Summary: birefringence, electronic permittivity and minimum direct gap of crystals of two elements

For 9 crystals of two elements I computed the birefringence, electronic permittivity and minimum direct gap with LDA in Quantum ESPRESSO 7.5. The table gives the results. The geometries used here had been relaxed with r2SCAN in advance. The mean atomic mass requires no calculation beyond the formula itself.

| crystal | birefringence, extraordinary less ordinary index | electronic relative permittivity | minimum direct gap (eV) | mean atomic mass (u) |
|---|---|---|---|---|
| TiO2 (I4_1/amd) | -0.109 | 6.73 | 2.380 | 27 |
| Y2O3 (P-3m1) | -0.045 | 4.47 | 4.399 | 45 |
| SiC (zinc blende) | 0.000 | 6.97 | 4.515 | 20 |
| AlP (zinc blende) | 0.000 | 8.41 | 2.983 | 29 |
| ZnO2 (Pa-3) | 0.000 | 4.23 | 2.333 | 32 |
| BeO (wurtzite) | 0.018 | 3.12 | 7.660 | 13 |
| MgO (wurtzite) | 0.029 | 3.04 | 3.470 | 20 |
| BaO2 (I4/mmm) | 0.058 | 3.63 | 2.045 | 56 |
| LiO (P6_3/mmc) | 0.328 | 3.19 | 2.122 | 11 |

Broadly, the birefringence falls as the electronic permittivity rises across the table, though not in every case. An exception to this tendency: SiC has an electronic permittivity of 6.97, above the 4.47 of Y2O3, but its birefringence (0.000) is higher than that of Y2O3 (-0.045). The electronic permittivity ranges from 3.04 for MgO to 8.41 for AlP.